Below are longitudinal speed of sound and Poisson's ratio for 16 crystals of four elements. All numbers come from PET-MAD-S 1.6 calculations run in UPET 0.3.1.

| crystal | structure | longitudinal speed of sound (km/s) | Poisson's ratio |
|---|---|---|---|
| Sc4ZnCdSe8 | C2 | 3.138 | 0.3333 |
| ScAg3Bi2Se6 | P-3m1 | 3.450 | 0.3550 |
| Ga2InHg3C3 | P-62m | 3.759 | 0.3199 |
| Zn3CdHgSe5 | Imm2 | 3.779 | 0.3195 |
| Cu3Ag2PdSn2 | Pm | 3.840 | 0.3775 |
| Mg5HgTe3S3 | P3m1 | 4.089 | 0.3347 |
| Al3In3Sb5P | P3m1 | 4.123 | 0.2905 |
| PdPt3Si2Ge2 | Pm | 4.353 | 0.3294 |
| ZrTi2SnS8 | C2/m | 4.955 | 0.2444 |
| Zr3TiPt4Si4 | Pm | 5.190 | 0.2894 |
| Mg2Zn3SeS4 | R3m | 5.332 | 0.3220 |
| Al6In2As5N3 | Pm | 5.876 | 0.2753 |
| ZrHfTiN3 | P2/m | 6.762 | 0.2437 |
| Ti3VAl2N2 | P3m1 | 8.073 | 0.1760 |
| ScAl4GaN6 | Cm | 9.192 | 0.2724 |
| Mg4Si3GeN8 | P1 | 9.408 | 0.2412 |

At 0.3775, the Poisson's ratio of Cu3Ag2PdSn2 is the highest in the set, while Ti3VAl2N2 sits at the bottom with 0.1760. Broadly, where the longitudinal speed of sound is higher, the Poisson's ratio is lower. Compare Cu3Ag2PdSn2 with Sc4ZnCdSe8. The longitudinal speed of sound of Cu3Ag2PdSn2 is 3.840 km/s, that of Sc4ZnCdSe8 3.138 km/s, and yet the Poisson's ratio of Cu3Ag2PdSn2 (0.3775) is higher than that of Sc4ZnCdSe8 (0.3333).